**Calculated minimum direct gaps of crystals of four elements**

Calculations with TPSSh, carried out in VASP, provide the minimum direct gaps of the 11 crystals of four elements listed below. Prior to these calculations, all structures were relaxed with r2SCAN. It should be kept in mind that the mean atomic mass follows from the composition and was not calculated.

| crystal | mean atomic mass (u) | minimum direct gap (eV) |
|---|---|---|
| CuCSN (P6_3mc) | 30.41 | 3.4 |
| CuSeCN (P6_3mc) | 42.13 | 2.9 |
| CuCNO (P6_3mc) | 26.39 | 2.6 |
| CuTeCN (P6_3mc) | 54.29 | 2.2 |
| AlGa2As2P (P3m1) | 57.87 | 1.8 |
| AlIn2Cu3O6 (C2/m) | 45.27 | 1.7 |
| GaIn2Cu3O6 (C2/m) | 48.83 | 1.3 |
| AlGa2Sb2P (P3m1) | 73.49 | 0.8 |
| Ga2CdGeAs4 (I-42m) | 78.02 | 0.7 |
| ZnCu2GeSe4 (I-42m) | 72.62 | 0.5 |
| Ga2CdSnAs4 (I-42m) | 83.78 | 0.4 |

In general, crystals with a higher mean atomic mass have a smaller minimum direct gap, although the relation is not strict. The tendency is not followed by CuTeCN and AlIn2Cu3O6. Here CuTeCN has the higher mean atomic mass, 54.29 u compared with 45.27 u, while its minimum direct gap of 2.2 eV is larger than the value of 1.7 eV for AlIn2Cu3O6. Of the crystals in the table, CuCSN has the largest minimum direct gap, at 3.4 eV, and Ga2CdSnAs4 has the smallest, at 0.4 eV. The 4 crystals that contain carbon have a mean minimum direct gap of 2.8 eV, compared with 1.0 eV for the remaining crystals.